We calculate ionisation energy, minimum direct gap and electron affinity for 16 films with (110) faces with HSE06@PBE, using GPAW, and list them below. The crystal structures come from an earlier relaxation with PBEsol.

```
crystal           crystal structure                     film  ionisation energy (eV)  minimum direct gap (eV)  electron affinity (eV)
LiAlF4(110)                   P-43m                    5.9 Å                  11.709                     9.16                   2.611
ZnF2(110)                    rutile                   10.0 Å                  10.088                     5.52                   4.577
SiCO4(110)                   C222_1                   13.3 Å                  10.060                     5.16                   4.901
SiO2(110)                    C222_1                    8.7 Å                   9.639                     7.18                   2.596
MgTa2O6(110)                 Pmn2_1                    8.9 Å                   9.514                     4.95                   4.574
LuNbO4(110)                I4_1/amd                   10.1 Å                   8.727                     5.78                   2.949
Cs2SnCl6(110)                 Fm-3m                   11.0 Å                   8.168                     4.07                   4.099
Na3Li2I5(110)                     –  11 Å, Li at the surface                   6.574                     4.13                   2.446
Na3Li3I2Cl4(110)               P2/m                   10.4 Å                   6.451                     4.21                   2.241
GaAgSe2(110)                  I-42d                    6.3 Å                   6.405                     2.23                   4.184
SnSeS(110)                     Imma                    5.3 Å                   6.300                     1.92                   4.427
CdGeP2(110)                   I-42d                    6.1 Å                   5.855                     1.18                   4.673
ZnTe(110)               zinc blende                   10.7 Å                   5.625                     2.61                   3.073
BAs(110)                zinc blende                    6.7 Å                   5.614                     2.42                   4.421
GaAlN2(110)                       –  10 Å, Al at the surface                   5.088                     2.54                   3.268
Ge2SnPb3Te6(110)                  –  10 Å, Ge at the surface                   4.644                     0.74                   4.002
```

A larger minimum direct gap mostly goes with a higher ionisation energy. Compare ZnTe(110) with GaAgSe2(110): the minimum direct gap of ZnTe(110) is larger at 2.61 eV (against 2.23 eV), but its ionisation energy of 5.625 eV is lower than the 6.405 eV of GaAgSe2(110). The highest ionisation energy belongs to LiAlF4(110) (11.709 eV), the lowest to Ge2SnPb3Te6(110) (4.644 eV).